I computed the band gap, ionisation energy and electron affinity of 11 films that contain silicon at the PBEsol level with Quantum ESPRESSO, and the table below summarizes the values.

```
crystal        crystal structure              film  band gap (eV)  ionisation energy (eV)  electron affinity (eV)
Si4C(11-20)                  R3m             3.5 Å          0.536                   5.031                     4.5
Si2Ge(010)                  Imma  17.5 Å, H-capped          0.621                   4.393                     3.8
Si7C(11-20)                  R3m             3.7 Å          0.663                   5.181                     4.5
HfSiC2(11-20)                R3m             8.2 Å          0.747                   3.840                     3.1
SiGeAs2O(010)                 Cc            12.7 Å          0.835                   5.209                     4.4
Si5C(100)                   Imm2             3.5 Å          0.844                   5.215                     4.4
SiGeSn(010)                   Cm   8.3 Å, H-capped          1.148                   4.601                     3.5
SnSiO4(100)               Pmn2_1             5.9 Å          1.406                   7.545                     6.1
HfSiO4(010)                 Cmmm            16.3 Å          1.454                   7.059                     5.6
SiSn(100)                   Ama2   4.2 Å, H-capped          1.848                   5.015                     3.2
MgSiN2(100)               Pna2_1            10.6 Å          2.224                   4.836                     2.6
```

There is a general tendency for the ionisation energy to be higher when the electron affinity is larger. The tendency does not hold for Si4C(11-20) and SiGeAs2O(010). The electron affinity of Si4C(11-20) is larger (4.5 eV, against 4.4 eV for SiGeAs2O(010)). Its ionisation energy is lower (5.031 eV, against 5.209 eV). Averaged over the 3 crystals that contain oxygen, the electron affinity is 5.4 eV. For the remaining crystals, the mean is 3.7 eV. SnSiO4(100) has the largest electron affinity in the table, at 6.1 eV, while the smallest electron affinity, 2.6 eV, belongs to MgSiN2(100).